We calculate transverse speed of sound, volume per atom and Poisson's ratio for 10 crystals that contain magnesium with PET-OMat-S, running UPET 0.3.1, and list the results below.

<table>
<tr><th>crystal</th><th>structure</th><th>transverse speed of sound (km/s)</th><th>volume per atom (Å³)</th><th>Poisson's ratio</th></tr>
<tr><td>Mg2SiSnN4</td><td>Pc</td><td>4.3</td><td>12.524</td><td>0.265</td></tr>
<tr><td>MgTa2O6</td><td>Cmmm</td><td>3.4</td><td>11.806</td><td>0.285</td></tr>
<tr><td>MgVAsP</td><td>P-6m2</td><td>3.0</td><td>17.009</td><td>0.309</td></tr>
<tr><td>Mg2ZnCdO4</td><td>P3m1</td><td>2.9</td><td>13.395</td><td>0.344</td></tr>
<tr><td>Mg2Ni</td><td>I4/mcm</td><td>2.9</td><td>17.078</td><td>0.296</td></tr>
<tr><td>Mg6Te4SeS</td><td>Cm</td><td>2.7</td><td>24.198</td><td>0.235</td></tr>
<tr><td>MgAs2P2</td><td>P2_1/c</td><td>2.7</td><td>22.009</td><td>0.278</td></tr>
<tr><td>Li4Mg3Bi</td><td>Im-3m</td><td>2.3</td><td>20.444</td><td>0.247</td></tr>
<tr><td>Mg2Pt</td><td>P6_222</td><td>2.1</td><td>19.150</td><td>0.319</td></tr>
<tr><td>MgZnPb2Te4</td><td>Cm</td><td>1.4</td><td>34.875</td><td>0.321</td></tr>
</table>

In this table the transverse speed of sound and the Poisson's ratio show no clear relation. For the Poisson's ratio, Mg2ZnCdO4 leads the table with 0.344, and Mg6Te4SeS comes last with 0.235.